Worked example: the density of states near the Fermi level and net spin moment per atom of films with (001) faces

In this example we consider 10 films with (001) faces. For each of them the density of states near the Fermi level and net spin moment per atom were calculated at the PBE level using FLEUR MaX-R8.1, and the results are collected in the following table. Before these calculations were made, the structures were relaxed with PBEsol.

<table>
<tr><th>crystal</th><th>crystal structure</th><th>film</th><th>DOS within 0.2 eV of the Fermi level (states/eV per atom)</th><th>net moment per atom (μB)</th></tr>
<tr><td>NiO(001)</td><td>rock salt</td><td>6.1 Å</td><td>0.8</td><td>0.5</td></tr>
<tr><td>Co3Cu2(001)</td><td>–</td><td>9 Å, Cu at the surface</td><td>1.0</td><td>1.0</td></tr>
<tr><td>Mn3Cd2S5(001)</td><td>–</td><td>12 Å, Cd at the surface</td><td>0.4</td><td>1.3</td></tr>
<tr><td>Co2Pd(001)</td><td>–</td><td>12 Å, Co at the surface</td><td>1.1</td><td>1.3</td></tr>
<tr><td>MnAu2(001)</td><td>I4/mmm</td><td>13.0 Å</td><td>0.5</td><td>1.4</td></tr>
<tr><td>Co(001)</td><td>–</td><td>9 Å, Co at the surface</td><td>1.1</td><td>1.7</td></tr>
<tr><td>Mn2Co4Pd3(001)</td><td>–</td><td>12 Å, Mn at the surface</td><td>0.9</td><td>1.8</td></tr>
<tr><td>FeCo3(001)</td><td>P2/m</td><td>8.1 Å</td><td>1.1</td><td>1.9</td></tr>
<tr><td>Fe(001)</td><td>bcc</td><td>12.9 Å</td><td>1.2</td><td>2.3</td></tr>
<tr><td>Sm2Y(001)</td><td>–</td><td>8 Å, Sm at the surface</td><td>5.7</td><td>4.5</td></tr>
</table>

In most cases, a crystal whose density of states near the Fermi level is higher also has a net spin moment per atom that is larger. The tendency does not hold for every pair. Compare Co3Cu2(001) and MnAu2(001): Co3Cu2(001) has the higher density of states near the Fermi level (1.0 states/eV per atom against 0.5 states/eV per atom), while its net spin moment per atom is smaller (1.0 μB against 1.4 μB). Among these crystals, the net spin moment per atom is largest for Sm2Y(001) and smallest for NiO(001), with values of 4.5 μB and 0.5 μB respectively.